Calculations with MACE-MPA-0 in MACE were carried out for 10 crystals that contain carbon, and the resulting volume per atom and density are tabulated below. Values of the mean atomic mass derive from the formula rather than from the calculations.

```
crystal,structure,volume per atom (Å³),mean atomic mass (u),density (g/cm³)
Zr4Sb4C,I4/mmm,30.36,96,5.3
Ge4Sn3C3,Cm,18.60,68,6.1
Si2GePb2C3,Fmm2,16.59,72,7.2
Hf2AlC,Imm2,15.60,99,10.5
Lu2CoRhC2,Pmmm,14.90,89,10.0
Si3Sn4C9,P3m1,13.39,42,5.2
LuC2,I4/mmm,12.66,66,8.7
Zr3TaC4,Pm-3m,12.59,63,8.3
Mg2ZnC3N6,C2/m,11.42,20,2.8
HfTiMo2CN3,P3m1,10.66,59,9.2
```

A tendency is seen for the mean atomic mass to be higher in crystals whose volume per atom is larger. Ge4Sn3C3 does not follow this tendency. Compared with Hf2AlC, it has the larger volume per atom (18.60 Å³ against 15.60 Å³), but the lower mean atomic mass (68 u against 99 u). Zr4Sb4C has the largest volume per atom of the table, 30.36 Å³, and HfTiMo2CN3 the smallest, 10.66 Å³.